### Sheets that contain scandium: mean nearest-neighbour distance, layer spacing and energy above the bulk

The mean nearest-neighbour distance, layer spacing and energy above the bulk shown for the following 8 sheets that contain scandium were obtained by calculation, with PBE+D3(BJ) as the method and VASP 6.6.1 as the code.

```
crystal          form  mean nearest-neighbour distance (Å)  layer spacing (Å)  energy above the bulk (J/m²)
ScAgBr4      2 layers                               2.6779               6.22                         0.232
LaScTe3      2 layers                               2.8795              10.60                         0.396
ScGeSbSe4    2 layers                               2.6730              12.79                         0.410
Sc2Sb2Te5Se  2 layers                               2.8781              10.30                         0.430
ScVAs2Br2    2 layers                               2.5060               6.15                         0.435
ScNbSe4      2 layers                               2.5975               5.98                         0.557
ScGaS3       3 layers                               2.3434               9.01                         0.619
ScGaO3       4 layers                               1.9167               6.84                         1.075
```

The highest energy above the bulk in the table belongs to ScGaO3, at 1.075 J/m², and the lowest to ScAgBr4, at 0.232 J/m². In most cases, a crystal whose energy above the bulk is higher has a smaller mean nearest-neighbour distance. For LaScTe3 and ScAgBr4, the relation is reversed. The energy above the bulk of LaScTe3 is higher (0.396 J/m² against 0.232 J/m²), but its mean nearest-neighbour distance is larger (2.8795 Å against 2.6779 Å).